## Maximum gap near the Fermi level, defect formation energy and maximum atomic spin moment across a set of sodium vacancies

In Quantum ESPRESSO 7.5, with PBE, the maximum gap near the Fermi level, defect formation energy and maximum atomic spin moment were calculated for 9 sodium vacancies, and the table reports the results.

\begin{tabular}{lrrrrr}
\hline
crystal & crystal structure & defect & max. gap near the Fermi level (eV) & defect formation energy (eV) & max. spin moment of an atom (μB) \\
\hline
Na2LiF3 & P-3m1 & Na vacancy, cell of 23 atoms & 6.8 & 5.87 & 0.125 \\
Na2SeO4 & Fddd & Na vacancy, cell of 27 atoms & 3.4 & 4.95 & 0.078 \\
K2NaCl3 & P-3m1 & Na vacancy, −1.2\% biaxial strain in the (0001) plane, cell of 23 atoms & 5.1 & 4.90 & 0.131 \\
NaCNO & R3m & Na vacancy, cell of 31 atoms & 4.5 & 4.68 & 0.049 \\
Na2MgSiO4 & Pc & Na vacancy (site 2 of 2), cell of 31 atoms & 3.8 & 4.13 & 0.115 \\
NaSbO3 & Fd-3m & Na vacancy, cell of 39 atoms & 1.4 & 3.97 & 0.078 \\
NaAgCl2 & P2/m & Na vacancy (site 2 of 2), cell of 23 atoms & 2.1 & 3.52 & 0.107 \\
NaCuO & I4/mmm & Na vacancy, cell of 35 atoms & 1.3 & 2.39 & 0.065 \\
Na2Te & antifluorite & Na vacancy, cell of 23 atoms & 2.0 & 1.13 & 0.127 \\
\hline
\end{tabular}

- Where the defect formation energy is higher, the maximum gap near the Fermi level is usually larger too.
- An exception is the Na vacancy in Na2SeO4 against the Na vacancy in NaCNO: the Na vacancy in Na2SeO4 has the higher defect formation energy of the two (4.95 eV against 4.68 eV), yet its maximum gap near the Fermi level of 3.4 eV is smaller than that of the Na vacancy in NaCNO (4.5 eV).
- Among these crystals, the Na vacancy in Na2LiF3 has the largest maximum gap near the Fermi level, at 6.8 eV, while the Na vacancy in NaCuO has the smallest, at 1.3 eV.

The defects are neutral, and their energies are for atoms exchanged with the pure elements.